Crystals that contain chlorine: band gaps

Here you will find calculated values of the band gaps for 8 crystals that contain chlorine. The calculations were done with GLLB-SC in GPAW. The crystal structures had been relaxed with PBE before these calculations were made. Please keep in mind that the mean atomic mass follows from the formula alone and did not come out of the calculations.

| crystal | band gap (eV) | mean atomic mass (u) |
|---|---|---|
| Rb2SnCl6 (Fm-3m) | 4.80 | 55.82 |
| Cs2PbCl6 (Fm-3m) | 3.10 | 76.19 |
| MgCl2 (rutile) | 8.32 | 31.74 |
| CsPbCl3 (cubic perovskite) | 3.80 | 89.29 |
| Ca2NCl (P-3m1) | 4.69 | 32.40 |
| CsCu2Cl3 (Cmcm) | 4.70 | 61.06 |
| CsClO3 (R3m) | 8.30 | 43.27 |
| LiInTl2Cl6 (P-3m1) | 6.05 | 74.32 |

Of all crystals in the table, MgCl2 has the largest band gap (8.32 eV) and Cs2PbCl6 the smallest (3.10 eV). As a general tendency, the band gap is smaller where the mean atomic mass is higher. Compare LiInTl2Cl6 with Ca2NCl. Although LiInTl2Cl6 has the higher mean atomic mass (74.32 u, against 32.40 u for Ca2NCl), its band gap of 6.05 eV is larger than the 4.69 eV of Ca2NCl.